### Calculated density of states near the Fermi level and Fermi velocity of crystals with the Heusler structure

The density of states near the Fermi level and Fermi velocity were calculated for 13 crystals with the Heusler structure. The method is PBEsol. The program is FLEUR MaX-R8.1. The geometries used here were relaxed with another method, PBE. Note on the mean atomic mass: it is taken from the formula. It was not calculated.

| crystal | DOS within 0.2 eV of the Fermi level (states/eV per atom) | mean atomic mass (u) | mean Fermi velocity (×10⁵ m/s) |
|---|---|---|---|
| LiMgPd2 | 0.189 | 61 | 10.68 |
| ScInCu2 | 0.380 | 72 | 6.05 |
| LiAg2Ge | 0.254 | 74 | 9.82 |
| LiZn2Au | 0.259 | 84 | 12.45 |
| Ni2AgSn | 0.591 | 86 | 5.96 |
| Ti2RuRe | 0.745 | 96 | 4.54 |
| ZrCu2Hg | 0.349 | 105 | 5.56 |
| TiTaMo2 | 1.214 | 105 | 4.88 |
| Zn2AuPd | 0.324 | 109 | 11.05 |
| TiRe2Mo | 0.402 | 129 | 4.12 |
| LaMgHg2 | 0.500 | 141 | 7.12 |
| Ta2RuRe | 0.671 | 162 | 4.48 |
| AgAuHg2 | 0.326 | 177 | 10.95 |

The density of states near the Fermi level and the Fermi velocity tend to move in opposite directions. A higher density of states near the Fermi level mostly goes with a lower Fermi velocity. The tendency does not hold for TiTaMo2 and TiRe2Mo. The density of states near the Fermi level of TiTaMo2 is higher (1.214 states/eV per atom, against 0.402 states/eV per atom for TiRe2Mo). Its Fermi velocity is higher (4.88 ×10⁵ m/s, against 4.12 ×10⁵ m/s). The largest value of the Fermi velocity is 12.45 ×10⁵ m/s, for LiZn2Au. The smallest is 4.12 ×10⁵ m/s, for TiRe2Mo. The mean Fermi velocity is 11.48 ×10⁵ m/s for the crystals that contain gold. There are 3 of them. The mean for all other crystals is 6.32 ×10⁵ m/s.